All of the numbers in the following table come from calculations with PET-OMat-S, run in UPET 0.3.1. They give the mean nearest-neighbour distance and lattice thermal conductivity at 300 K of 6 crystals of space group P-43m that contain selenium.

```
crystal   mean nearest-neighbour distance (Å)  lattice thermal conductivity at 300 K (W/(m K))
Zn4SeS3                                 2.381                                            17.36
Mg3ZnSe4                                2.538                                            12.65
Cd4SeS3                                 2.590                                            11.03
NaLi7Se4                                2.623                                             3.31
Cd4TeSe3                                2.720                                             5.37
Cd4Te3Se                                2.776                                             4.11
```

There is a clear inverse trend between the mean nearest-neighbour distance and the lattice thermal conductivity at 300 K. On the whole, the crystals with a larger mean nearest-neighbour distance show a lower lattice thermal conductivity at 300 K. We should not expect the rule to hold for every pair. For Cd4TeSe3 and NaLi7Se4, the mean nearest-neighbour distance values are 2.720 Å and 2.623 Å, so Cd4TeSe3 has the larger one, but the lattice thermal conductivity at 300 K values are 5.37 W/(m K) and 3.31 W/(m K), and the lattice thermal conductivity at 300 K of Cd4TeSe3 is higher. Of all the crystals listed, Cd4Te3Se has the largest mean nearest-neighbour distance (2.776 Å) and Zn4SeS3 the smallest (2.381 Å).